Mean nearest-neighbour distance, formation energy and density of crystals that contain copper

Using GPAW with PBE, we obtained the mean nearest-neighbour distance, formation energy and density of 14 crystals that contain copper, listed below. Mean atomic masses are taken from the chemical formulas rather than from the calculations.

| crystal | structure | mean nearest-neighbour distance (Å) | formation energy (eV/atom) | mean atomic mass (u) | density (g/cm³) |
|---|---|---|---|---|---|
| SrAl2Cu2O6 | I4/mcm | 1.85 | -1.715 | 33.2 | 3.792 |
| MgZn2CuO4 | P-42m | 1.99 | -1.399 | 35.3 | 4.795 |
| Al2Cu | CdI2 type | 2.58 | -0.105 | 39.2 | 4.389 |
| NaCuCl2 | P3m1 | 2.43 | -1.068 | 39.4 | 2.684 |
| CuAgF4 | P2_1/c | 1.92 | -1.292 | 41.2 | 4.863 |
| AlInCu2O4 | P-31m | 1.93 | -1.519 | 41.6 | 5.683 |
| CuIr2S4 | spinel | 2.35 | -0.383 | 82.3 | 7.820 |
| Ba2CuTeO2 | P4/mmm | 2.56 | -1.662 | 83.0 | 6.041 |
| Cu3Ag3Sn2 | Pmm2 | 2.80 | 0.053 | 94.0 | 9.102 |
| In3Cu | P4/mmm | 2.95 | 0.059 | 102.0 | 7.578 |
| Cu5AuSn6 | C2/m | 2.63 | -0.057 | 102.2 | 8.463 |
| In4CuAg | I422 | 2.88 | -0.013 | 105.1 | 8.033 |
| Cu2Ir | CdI2 type | 2.59 | 0.066 | 106.4 | 13.519 |
| Cu2SnBi | P-6m2 | 2.66 | 0.037 | 113.7 | 9.098 |

Crystals with a higher mean atomic mass tend to have a higher density as well. For In4CuAg and Cu3Ag3Sn2 the pattern is reversed: In4CuAg leads in mean atomic mass (105.1 u against 94.0 u), yet its density is lower (8.033 g/cm³ against 9.102 g/cm³). The lower density of In4CuAg compared with Cu3Ag3Sn2 follows from its volume per atom of 21.73 Å³ against 17.14 Å³, which outweighs its heavier atoms. The mean density comes to 4.621 g/cm³ across the 3 crystals that contain aluminium, and to 7.454 g/cm³ across the others.

Calculations of this kind do not show whether all of these crystals can be made, and some of them exist only on paper.